**Calculated mean nearest-neighbour distance, Poisson's ratio and maximum zone-centre phonon frequency without LO shift, crystals of space group P-3m1**

For 16 crystals of space group P-3m1, the mean nearest-neighbour distance, Poisson's ratio and maximum zone-centre phonon frequency without LO shift were calculated with LDA using SIESTA 5.4.2. The results are tabulated below.

| crystal | mean nearest-neighbour distance (Å) | Poisson's ratio | max. phonon at Γ, no LO shift (cm⁻¹) |
|---|---|---|---|
| Ge3SeS2 | 2.70 | 0.208 | 262.8 |
| HfMoN2 | 2.19 | 0.233 | 600.2 |
| CaMg2Bi2 | 2.96 | 0.241 | 241.0 |
| PtSnS4 | 2.48 | 0.258 | 349.4 |
| Al3Co2 | 2.38 | 0.261 | 404.9 |
| Pb3SeS2 | 2.96 | 0.266 | 234.8 |
| ReSeS | 2.42 | 0.271 | 383.7 |
| K2BaS2 | 3.04 | 0.300 | 210.7 |
| Mg3As2 | 2.65 | 0.306 | 296.7 |
| Mg3Sb2 | 2.86 | 0.312 | 250.5 |
| Al6Ni2Ru | 2.42 | 0.325 | 327.9 |
| Mg3Bi2 | 2.94 | 0.335 | 235.3 |
| AlIn2As3 | 2.72 | 0.344 | 228.3 |
| PtPb2 | 2.77 | 0.386 | 121.5 |
| BaPb2P2 | 2.87 | 0.409 | 218.4 |
| Mg2CdBi2 | 2.96 | 0.424 | 215.4 |

Of the crystals in the table, Mg2CdBi2 had the highest Poisson's ratio (0.424) and Ge3SeS2 the lowest Poisson's ratio (0.208). The table showed a tendency for the Poisson's ratio to be lower in crystals whose maximum zone-centre phonon frequency without LO shift was higher. One case ran the other way: Al6Ni2Ru, with the higher maximum zone-centre phonon frequency without LO shift (327.9 cm⁻¹ against 234.8 cm⁻¹ for Pb3SeS2), had a Poisson's ratio of 0.325, higher than the 0.266 of Pb3SeS2. The Poisson's ratio increased steadily down the group: Mg3As2 0.306, Mg3Sb2 0.312, Mg3Bi2 0.335. For the 3 crystals that contain selenium, the mean Poisson's ratio came to 0.248. For the remaining crystals it came to 0.318.